# Minimum direct gaps: results for crystals that contain magnesium

For 9 crystals that contain magnesium, we calculated minimum direct gaps with PBEsol+U in SIESTA 5.4.2. The results are in the table. The structures were relaxed beforehand with PBEsol. The mean atomic mass was not computed. It is taken from each formula.

```
crystal                   mean atomic mass (u)  minimum direct gap (eV)
KMgF3 (cubic perovskite)                  24.1                    7.457
Mg2SeSO8 (Amm2)                           24.0                    3.458
MgTi2O5 (Cmcm)                            25.0                    3.373
MgMnO3 (R-3)                              25.4                    2.643
MgCr2O4 (I4_1/amd)                        27.5                    2.596
Mg2TaAlO6 (Fm-3m)                         35.3                    1.665
MgTiS3 (R-3)                              33.7                    1.538
Mg2HfTiO6 (P4/mmm)                        37.1                    1.147
MgTiSe3 (R-3)                             61.8                    1.043
```

In minimum direct gap, MgTiSe3 sits at the bottom with 1.043 eV. KMgF3 sits at the top with 7.457 eV. In most cases, the crystal with the higher mean atomic mass has the smaller minimum direct gap. The trend fails for KMgF3 and Mg2SeSO8. KMgF3 has the higher mean atomic mass of the two, 24.1 u against 24.0 u. Still, its minimum direct gap is larger, at 7.457 eV against 3.458 eV. Of the crystals, 4 contain titanium. Their mean minimum direct gap is 1.775 eV, against 3.564 eV for the others.